The table lists gap between filled and empty levels and defect formation energy for 7 point defects in crystals that contain lithium. All values were calculated with PBE+D3(BJ) in CP2K 2026.2.

```
crystal,crystal structure,defect,gap between filled and empty levels (eV),defect formation energy (eV)
LiHO,–,"Li vacancy, sheet, cell of 23 atoms",0.779,4.73
Li2CdSiO4,C2/m,"O vacancy (5-fold site), −2.4% biaxial strain in the (001) plane, cell of 23 atoms",1.291,5.34
Na2Li2TeSe,R3m,"Te vacancy, cell of 23 atoms",0.729,3.02
Li6BrCl5,P2/m,"Cl vacancy (site 2 of 3), cell of 23 atoms",0.359,5.09
LiSbTe2,R-3m,"Li-on-Sb antisite, −1% biaxial strain in the (0001) plane, cell of 28 atoms",0.000,-0.73
LiAgAu2I8,P-1,"I vacancy (next to 1 Au and 2 Li), cell of 23 atoms",0.028,1.55
LiInO2,P4/nmm,"Li interstitial, +1.5% biaxial strain in the (001) plane, cell of 33 atoms",0.000,-1.52
```

Crystals with a higher defect formation energy mostly have a larger gap between filled and empty levels as well. The Cl vacancy in Li6BrCl5 and the Li vacancy in LiHO are one exception. The defect formation energy of the Cl vacancy in Li6BrCl5 is higher (5.09 eV against 4.73 eV). But its gap between filled and empty levels is smaller (0.359 eV against 0.779 eV).